Computed maximum atomic spin moment and maximum gap near the Fermi level for point defects in crystals that contain barium

The table lists the calculated maximum atomic spin moment and maximum gap near the Fermi level of 13 point defects in crystals that contain barium. All values were obtained with r2SCAN in the unnamed plane-wave code.

```
crystal      crystal structure                                       defect  max. spin moment of an atom (μB)  max. gap near the Fermi level (eV)
Ba2MnMoO6                Fm-3m                 Ba vacancy, cell of 29 atoms                              3.90                               0.681
Ba2LaRuO6                  R-3                    S-doped, cell of 30 atoms                              1.81                               0.885
BaNi2As2O8                 R-3                   Al-doped, cell of 52 atoms                              1.62                               2.532
BaSrHf2O6                 Cmmm             O interstitial, cell of 31 atoms                              1.19                               2.630
Ba3SrMo4O16                 P1   Mo vacancy (site 3 of 4), cell of 23 atoms                              0.91                               1.350
BaCu2O2               I4_1/amd                   Ni-doped, cell of 30 atoms                              0.89                               1.005
Ba2LaNbO6                 C2/m                    P-doped, cell of 40 atoms                              0.50                               1.440
BaHfN2                  P4/nmm                   Si-doped, cell of 32 atoms                              0.33                               0.486
Ba2CuO2F                  R-3m                 Ba vacancy, cell of 41 atoms                              0.26                               2.647
Ba2LaTaO6                  R-3                   Ti-doped, cell of 40 atoms                              0.14                               3.671
BaLiF3        cubic perovskite                 Ba vacancy, cell of 39 atoms                              0.09                               7.854
BaO                  NiAs type                   Rb-doped, cell of 36 atoms                              0.07                               3.021
Ba3CaCl4F4                I4mm  Cl vacancy (13-fold site), cell of 23 atoms                              0.02                               4.479
```

Of the crystals listed, the Ba vacancy in Ba2MnMoO6 has the largest maximum atomic spin moment (3.90 μB) and the Cl vacancy in Ba3CaCl4F4 the smallest maximum atomic spin moment (0.02 μB). Where the maximum gap near the Fermi level is larger, the maximum atomic spin moment is mostly smaller. One deviation from the trend is found when Al-doped BaNi2As2O8 is compared with Si-doped BaHfN2: with a larger maximum gap near the Fermi level (2.532 eV against 0.486 eV), Al-doped BaNi2As2O8 nevertheless has a maximum atomic spin moment that is larger (1.62 μB against 0.33 μB). The mean maximum atomic spin moment amounts to 0.12 μB for the 3 crystals that contain fluorine and to 1.14 μB for all other crystals in the table.